# A table of effective hole mass and density for crystals that contain hafnium

For 11 crystals that contain hafnium, the effective hole mass and density were calculated with PBEsol in Quantum ESPRESSO 7.5, and the table gathers the results. Not all of these crystals are known to be makeable. Calculations like these cannot settle that, and some of the crystals exist only on paper.

```
crystal	structure	hole mass (mₑ)	density (g/cm³)
Hf2CO6	C2	2.78	6.496
Sr2HfPbO6	Pmm2	1.38	7.516
ZrHfTi2O8	Imm2	2.14	5.960
HfGeO3	R3m	1.40	7.119
Hf2SeN2	Immm	0.37	8.918
Mg2HfTiO6	P4/mmm	1.61	5.077
Hf2SN2	P6_3/mmc	0.42	9.902
HfSiO4	Cmmm	1.63	7.373
ZrHfSiGeO8	Pm	1.80	6.510
Hf2Si3GeN8	Cm	0.93	7.102
HfGeSn2O8	Pm	2.37	6.530
```

A higher density generally goes with a smaller effective hole mass here, although individual crystals may not follow it. One pair that goes against it is HfGeSn2O8 and Mg2HfTiO6. Although HfGeSn2O8 has the higher density, 6.530 g/cm³ compared with 5.077 g/cm³, its effective hole mass of 2.37 mₑ is larger than the 1.61 mₑ of Mg2HfTiO6. Compare Hf2CO6 and ZrHfSiGeO8: nearly equal in density (6.496 g/cm³ and 6.510 g/cm³), they differ clearly in effective hole mass (2.78 mₑ and 1.80 mₑ).